**Calculated density of states near the Fermi level and Fermi velocity for crystals that contain copper**

We calculated the density of states near the Fermi level and Fermi velocity for 12 crystals that contain copper, using PBE in FLEUR, and collected the results in the table that follows. We didn't calculate the mean atomic mass. You can read it off the chemical formula.

\begin{tabular}{lrrrr}
\hline
crystal & structure & DOS within 0.2 eV of the Fermi level (states/eV per atom) & mean atomic mass (u) & mean Fermi velocity (×10⁵ m/s) \\
\hline
MgCuPI & P4/mmm & 0.62 & 61.43 & 4.21 \\
AlCu2Pt & C2/m & 0.30 & 87.29 & 8.28 \\
CuRh & R-3m & 1.40 & 83.23 & 3.28 \\
Hf2AlCu & P3m1 & 0.64 & 111.88 & 3.25 \\
GaCuTeSe & P4/mmm & 0.45 & 84.96 & 7.07 \\
TiAl2Cu & Imm2 & 0.87 & 41.34 & 3.29 \\
InCu2Au & F-43m & 0.27 & 109.72 & 12.62 \\
NbNiCu2 & F-43m & 0.93 & 69.67 & 2.52 \\
CoCu2Ru & Heusler & 1.06 & 71.77 & 2.52 \\
CuScO2 & P4/mmm & 0.31 & 35.12 & 5.02 \\
MgCuPCl & P4/mmm & 0.68 & 38.57 & 3.72 \\
MgCuSn & half-Heusler & 0.35 & 68.85 & 9.75 \\
\hline
\end{tabular}

Looking across the table, a higher density of states near the Fermi level tends to come with a lower Fermi velocity. The tendency does not hold for every pair. CuRh has the higher density of states near the Fermi level (1.40 states/eV per atom against 0.93 states/eV per atom for NbNiCu2), yet its Fermi velocity of 3.28 ×10⁵ m/s is higher than that of NbNiCu2, at 2.52 ×10⁵ m/s. CuRh comes out with the highest density of states near the Fermi level in the table, 1.40 states/eV per atom, while InCu2Au has the lowest, 0.27 states/eV per atom.